Below are 6 films that contain cadmium. For each, minimum direct gap and electron affinity were computed with PBEsol in GPAW 26.7.0. The structures were relaxed beforehand with LDA.

\begin{tabular}{lrrrr}
\hline
crystal & crystal structure & film & minimum direct gap (eV) & electron affinity (eV) \\
\hline
Cd2TeS(11-20) & P3m1 & 6.5 Å & 1.80 & 3.84 \\
CdPbTeSe(11-20) & R3m & 4.2 Å & 1.88 & 3.53 \\
ZnCdO2(11-20) & R3m & 10.0 Å & 0.69 & 4.97 \\
ZnCd2Te2Se(010) & Imm2 & 6.5 Å & 1.16 & 3.94 \\
CdTe(110) & zinc blende & 9.1 Å & 1.48 & 3.77 \\
Cd2TeSe(11-20) & P3m1 & 11.0 Å & 1.31 & 4.11 \\
\hline
\end{tabular}

The electron affinity of ZnCdO2(11-20) is the largest here, at 4.97 eV. That of CdPbTeSe(11-20) is the smallest, at 3.53 eV. Minimum direct gap and electron affinity run in opposite directions, as a rule. A larger minimum direct gap mostly comes with a smaller electron affinity. Cd2TeS(11-20) breaks the tendency. With 1.80 eV, its minimum direct gap is larger than the 1.48 eV of CdTe(110). Its electron affinity of 3.84 eV is larger than the 3.77 eV of CdTe(110).